Defect formation energy and maximum gap near the Fermi level of arsenic vacancies

The table below lists the defect formation energy and maximum gap near the Fermi level of 10 arsenic vacancies, all calculated with PBEsol in VASP 6.6.1.

| crystal | crystal structure | defect | defect formation energy (eV) | max. gap near the Fermi level (eV) |
|---|---|---|---|---|
| AlInAsP | Cc | As vacancy, cell of 31 atoms | 3.05 | 0.491 |
| AlAs | zinc blende | As vacancy, cell of 31 atoms | 4.09 | 1.031 |
| Ga3In4As7 | C2 | As vacancy (next to 2 Ga and 2 In), cell of 27 atoms | 2.56 | 0.389 |
| K2GeAs2 | Ibam | As vacancy, cell of 29 atoms | 1.41 | 0.459 |
| Ga3AlAs4 | Pmm2 | As vacancy (next to 4 Ga), cell of 31 atoms | 3.47 | 0.508 |
| AlGa2InAs4 | Pm | As vacancy (next to 2 Al, 1 Ga and 1 In), cell of 31 atoms | 2.75 | 0.407 |
| Al5GaAs6 | P3m1 | As vacancy (site 6 of 6), cell of 35 atoms | 3.73 | 0.505 |
| GaIn3As2P2 | Amm2 | As vacancy (next to 4 In), cell of 31 atoms | 1.94 | 0.212 |
| GaAl3As4 | Amm2 | As vacancy (next to 4 Al), cell of 31 atoms | 3.88 | 0.515 |
| Al2Ga2SbAs3 | Amm2 | As vacancy (site 2 of 2), cell of 47 atoms | 3.44 | 0.356 |

- Among these crystals, the As vacancy in K2GeAs2 has the lowest defect formation energy, 1.41 eV, while the As vacancy in AlAs has the highest defect formation energy, 4.09 eV.
- The defect formation energy and the maximum gap near the Fermi level broadly move together here. Where the defect formation energy is higher, the maximum gap near the Fermi level is mostly larger too.
- Compare the As vacancy in Al2Ga2SbAs3 with the As vacancy in K2GeAs2. Although the As vacancy in Al2Ga2SbAs3 has a higher defect formation energy (3.44 eV versus 1.41 eV), its maximum gap near the Fermi level is smaller (0.356 eV versus 0.459 eV).
- Averaged over the 7 crystals that contain aluminium, the defect formation energy is 3.49 eV. For the remaining crystals the average is 1.97 eV.

The defects are neutral, and their energies refer to atoms exchanged with the pure elements.